## Crystals that contain carbon and their density and volume per atom

Using SevenNet at the SevenNet-0 level, we obtain the density and volume per atom for 12 crystals that contain carbon. The table below summarizes them. The formula of each crystal fixes its mean atomic mass, so this column is not a computed result. The calculations say nothing about whether all of these crystals can be made. Some of them are purely hypothetical.

| crystal | structure | density (g/cm³) | volume per atom (Å³) | mean atomic mass (u) |
|---|---|---|---|---|
| HfTaCN | P4/mmm | 13.94 | 11.48 | 96.4 |
| Ta3VC4 | R-3m | 12.42 | 10.73 | 80.2 |
| TaMoCN | R3m | 11.56 | 10.87 | 75.7 |
| CrWCN | R3m | 11.08 | 9.81 | 65.5 |
| ZrHf3C4 | Pm-3m | 11.01 | 12.72 | 84.3 |
| HfMoC2 | P-3m1 | 10.50 | 11.80 | 74.6 |
| Zr2TiC3 | P-3m1 | 6.03 | 12.22 | 44.4 |
| GeC | P6_3mc | 5.77 | 12.19 | 42.3 |
| LaB2C2 | P4/mbm | 5.28 | 11.60 | 36.9 |
| Si3SnC4 | R3m | 4.15 | 12.56 | 31.4 |
| Sc3C2F | P-3m1 | 3.77 | 13.08 | 29.6 |
| SrMg2CO | P3m1 | 3.44 | 15.84 | 32.8 |

As a rule, though not without exception, the crystals with the higher density show the smaller volume per atom. Compare ZrHf3C4 with LaB2C2. The density of ZrHf3C4 is higher (11.01 g/cm³ against 5.28 g/cm³), while its volume per atom is larger (12.72 Å³ against 11.60 Å³).

The higher density of ZrHf3C4 compared with LaB2C2 comes from the mass of its atoms. With a mean atomic mass of 84.3 u against 36.9 u, ZrHf3C4 exceeds LaB2C2 in density despite its larger volume per atom. A near match in density between CrWCN (11.08 g/cm³) and ZrHf3C4 (11.01 g/cm³) does not carry over to the volume per atom, which is 9.81 Å³ for the one and 12.72 Å³ for the other.